Crystals of three elements: calculated minimum direct gaps

We calculated the minimum direct gaps of 9 crystals of three elements with PW91, using VASP 6.6.1, and collect the results in the table below. The geometries underlying these results were relaxed with PBEsol in a preceding step. The mean atomic mass is included for reference and is fixed by the formula, independent of the calculations.

```
crystal      structure  minimum direct gap (eV)  mean atomic mass (u)
Si2SnO6           C222                     3.36                 30.10
Cs2GeCl6         Fm-3m                     2.20                 61.24
SnSiO4         P-42_1m                     2.11                 35.13
HfTiO4            P2_1                     2.57                 48.39
AlNO4             P2_1                     5.72                 17.50
ZnCdSe2           P3m1                     0.75                 83.93
CdHF      half-Heusler                     2.35                 44.14
WSnO5             I4mm                     2.31                 54.65
Cd4SiS6             Cc                     1.56                 60.92
```

For the majority of entries, a crystal whose mean atomic mass is higher than that of another has a smaller minimum direct gap. For HfTiO4 and SnSiO4 the trend is reversed: HfTiO4 has the higher mean atomic mass of the two (48.39 u against 35.13 u), while its minimum direct gap is larger (2.57 eV against 2.11 eV). Separating the 5 crystals that contain oxygen from the rest gives mean values of the minimum direct gap of 3.21 eV and 1.72 eV, respectively.